Crystals of space group Fm-3m that contain oxygen, calculated lattice parameter a and effective hole mass

This table holds calculated lattice parameter a and effective hole mass for 6 crystals of space group Fm-3m that contain oxygen. The method is PBE, and the program is the unnamed code.

```
crystal    a (Å)  hole mass (mₑ)
Sr2ZrHfO6   8.32           1.305
TaAlPb2O6   7.92           0.464
Sr2HfSnO6   8.25           1.234
Sr2HfPbO6   8.42           1.296
Ba2SbPO6    8.15           1.060
ZrTiPb2O6   8.14           0.490
```

As lattice parameter a rises, effective hole mass mostly rises too. Sr2HfPbO6 and Sr2ZrHfO6 break the pattern. The lattice parameter a of Sr2HfPbO6 is larger (8.42 Å against 8.32 Å), but its effective hole mass is smaller (1.296 mₑ against 1.305 mₑ). For Ba2SbPO6 and ZrTiPb2O6, lattice parameter a is nearly equal (8.15 Å against 8.14 Å), while effective hole mass differs clearly (1.060 mₑ against 0.490 mₑ). For the 3 crystals that contain strontium, the mean effective hole mass comes to 1.278 mₑ. The remaining crystals give 0.671 mₑ.